Comparing crystals that contain boron by minimum direct gaps

None of the numbers below were measured. The minimum direct gaps of these 10 crystals that contain boron were calculated with vdW-DF2 in SIESTA. The crystal structures were relaxed beforehand with PBE, a different method from the one used for these values. The average atomic mass comes from the chemical formula rather than from the calculations.

| crystal | structure | minimum direct gap (eV) | mean atomic mass (u) |
|---|---|---|---|
| B2PN | R3m | 1.783 | 16.65 |
| YInB2N4 | Cm | 0.762 | 35.17 |
| Y2Al3BN6 | P3m1 | 2.131 | 29.47 |
| Al3In2BN6 | P3m1 | 0.395 | 33.79 |
| Al2GaBN4 | Pm | 3.917 | 23.82 |
| Al2GaBAs4 | Pm | 0.609 | 54.27 |
| Al3BSbAs2P | Amm2 | 1.188 | 49.29 |
| Ba2CdB6O12 | R-3 | 4.643 | 30.66 |
| Sc2Al3BN6 | P3m1 | 2.516 | 22.14 |
| Al2GaBP4 | Pm | 1.053 | 32.30 |

Ba2CdB6O12 has the largest minimum direct gap in the table, at 4.643 eV, and Al3In2BN6 the smallest, at 0.395 eV. Crystals with a higher mean atomic mass tend to have a smaller minimum direct gap, though not in every case. Ba2CdB6O12 and B2PN go against this trend. Ba2CdB6O12 has the higher mean atomic mass (30.66 u against 16.65 u), yet its minimum direct gap is larger, at 4.643 eV against 1.783 eV.